## Properties of crystals that contain vanadium: mean nearest-neighbour distances

This table contains mean nearest-neighbour distances of 12 crystals that contain vanadium, computed at the PET-OMat-S level with UPET 0.3.1. The mean atomic mass is not a calculated result. It follows directly from the chemical formula.

| crystal | mean nearest-neighbour distance (Å) | mean atomic mass (u) |
|---|---|---|
| HfTiV2Si4 (Pm) | 2.4798 | 55.07 |
| RbV2SbO6 (I-42m) | 2.0862 | 40.51 |
| NaVSe2 (R-3m) | 2.6904 | 57.97 |
| VMoAs2 (P-3m1) | 2.5199 | 74.18 |
| TiVC2 (P4/mmm) | 2.1176 | 30.71 |
| LaVZn2 (P4/mmm) | 2.8085 | 80.15 |
| Li3VO4 (Pmn2_1) | 1.8328 | 16.97 |
| VAlO3 (cubic perovskite) | 1.9713 | 25.18 |
| Ti2VCN2 (I4/mmm) | 2.0891 | 31.12 |
| V3C2F (P-4m2) | 2.1266 | 32.64 |
| V2Zn2O7 (C2/m) | 1.8039 | 31.33 |
| V2InC (P6_3/mmc) | 2.2617 | 57.18 |

Crystals with a higher mean atomic mass mostly have a larger mean nearest-neighbour distance as well. One exception is given by RbV2SbO6 and TiVC2, with values of mean atomic mass of 40.51 u and 30.71 u and values of mean nearest-neighbour distance of 2.0862 Å and 2.1176 Å. Here the crystal with the higher mean atomic mass, RbV2SbO6, has the smaller mean nearest-neighbour distance. Against the tendency as well, a mean nearest-neighbour distance of 1.8039 Å is computed for V2Zn2O7, which is smaller than the 1.9713 Å of VAlO3, although the mean atomic mass of V2Zn2O7 (31.33 u) is higher than that of VAlO3 (25.18 u). The largest mean nearest-neighbour distance in the table is found for LaVZn2 (2.8085 Å), the smallest for V2Zn2O7 (1.8039 Å).